Calculations with PBEsol in Quantum ESPRESSO 7.5 provide the minimum optical phonon frequency, maximum zone-centre phonon frequency without LO shift, volume per atom and density of the 9 crystals that contain arsenic gathered in the table below.

| crystal | min. optical phonon at Γ (cm⁻¹) | max. phonon at Γ, no LO shift (cm⁻¹) | volume per atom (Å³) | density (g/cm³) |
|---|---|---|---|---|
| BaCuAs (P-6m2) | 99.90 | 192.72 | 24.2 | 6.3 |
| Hg2AsI (R3m) | 17.19 | 193.41 | 33.4 | 7.5 |
| VCd2SbAs4 (Pmm2) | 26.86 | 346.75 | 26.3 | 5.5 |
| Li2AuAsTe4 (P-42m) | 20.03 | 362.94 | 29.6 | 5.6 |
| Au3AsS3 (R3c) | 28.12 | 365.95 | 20.6 | 8.8 |
| Al2BSb2As (I-4m2) | 65.67 | 518.45 | 23.1 | 4.6 |
| In2BAsP2 (I-4m2) | 41.90 | 577.34 | 20.8 | 5.0 |
| Al2BAsP2 (P3m1) | 75.49 | 647.27 | 18.2 | 3.1 |
| AlB3AsP3 (P3m1) | 90.69 | 743.64 | 14.0 | 3.4 |

The highest density in the table belongs to Au3AsS3 and the lowest to Al2BAsP2, the two values being 8.8 g/cm³ and 3.1 g/cm³. The density and the maximum zone-centre phonon frequency without LO shift tend to run in opposite directions: where the density is higher, the maximum zone-centre phonon frequency without LO shift is mostly lower. The tendency does not hold everywhere. Compared with BaCuAs, Au3AsS3 has the higher density (8.8 g/cm³ against 6.3 g/cm³) but a maximum zone-centre phonon frequency without LO shift that is higher, 365.95 cm⁻¹ against 192.72 cm⁻¹. Among the 3 crystals that contain aluminium, the density is 3.7 g/cm³ on average, while the remaining crystals give a mean of 6.5 g/cm³.